Calculated density and minimum optical phonon frequency of crystals that contain oxygen

In this table, 18 crystals that contain oxygen appear with their density and minimum optical phonon frequency. None of the numbers were measured. All were calculated with PBE in the unnamed code.

| crystal | structure | density (g/cm³) | min. optical phonon at Γ (cm⁻¹) |
|---|---|---|---|
| MgCd2SnO4 | P4mm | 5.8 | -174.8 |
| LiReO4 | Fd-3m | 5.0 | 69.9 |
| La2LuYO6 | Pm | 7.1 | 75.2 |
| ScGaO3 | R32 | 4.9 | 157.8 |
| TiGeO4 | Cmmm | 5.0 | 47.7 |
| NaCa2LaTi4O12 | P-42m | 4.5 | -153.4 |
| Ba3Ca3AlBiO2 | P-4m2 | 4.7 | -109.6 |
| WPbO4 | I4_1/amd | 7.0 | 48.4 |
| Ba2SrSn3O9 | P4/mmm | 6.7 | 45.3 |
| AuSbO2 | P4mm | 9.4 | 52.5 |
| SrHf2SnO6 | Amm2 | 7.5 | -91.3 |
| ScInSi2O7 | C2 | 4.1 | 124.7 |
| Ca2SnO4 | Pbam | 4.6 | 100.4 |
| ZrHfSi2O8 | C222 | 5.4 | 92.5 |
| ZnWO3 | C2/m | 8.5 | 91.5 |
| La2YAlO6 | Pm | 4.7 | 60.0 |
| SrZr3Pb2O9 | P4/mmm | 7.0 | -115.1 |
| LuSc3Al2Ga2O12 | R3 | 5.4 | 115.0 |

Knowing the density of a crystal here says little about its minimum optical phonon frequency.

PBE usually gives volumes slightly larger than measured, and so densities slightly too low. In the phonon table, negative frequencies stand for imaginary ones. An imaginary frequency means the structure is not stable in this form.